Each row of the table is one of 8 single layers. The columns give the band gap, electron affinity and ionisation energy. All entries were obtained with rev-vdW-DF2 in Quantum ESPRESSO. The calculations used structures relaxed earlier with PBEsol.

<table>
<tr><th>crystal</th><th>band gap (eV)</th><th>electron affinity (eV)</th><th>ionisation energy (eV)</th></tr>
<tr><td>PbSe</td><td>1.22</td><td>3.32</td><td>4.54</td></tr>
<tr><td>ZrHfP2ICl</td><td>1.10</td><td>4.63</td><td>5.73</td></tr>
<tr><td>GeSe</td><td>0.99</td><td>3.49</td><td>4.48</td></tr>
<tr><td>Bi4Sb2Te9</td><td>0.82</td><td>4.49</td><td>5.30</td></tr>
<tr><td>Bi4Sb2S9</td><td>0.76</td><td>5.41</td><td>6.17</td></tr>
<tr><td>SnSe</td><td>0.72</td><td>3.55</td><td>4.27</td></tr>
<tr><td>Bi4Sb2Te4S5</td><td>0.58</td><td>5.00</td><td>5.58</td></tr>
<tr><td>CdSe</td><td>0.33</td><td>4.84</td><td>5.17</td></tr>
</table>

Bi4Sb2S9 has the highest ionisation energy of the table, 6.17 eV. SnSe has the lowest, 4.27 eV. In most pairs of crystals, the one with the higher ionisation energy also has the larger electron affinity.

PbSe and SnSe go against this tendency. PbSe has the higher ionisation energy, 4.54 eV against 4.27 eV. Yet its electron affinity is smaller, 3.32 eV against 3.55 eV. Split the table into the 4 crystals that contain selenium and the others. The mean ionisation energy is 4.62 eV in the first group. It is 5.70 eV in the second.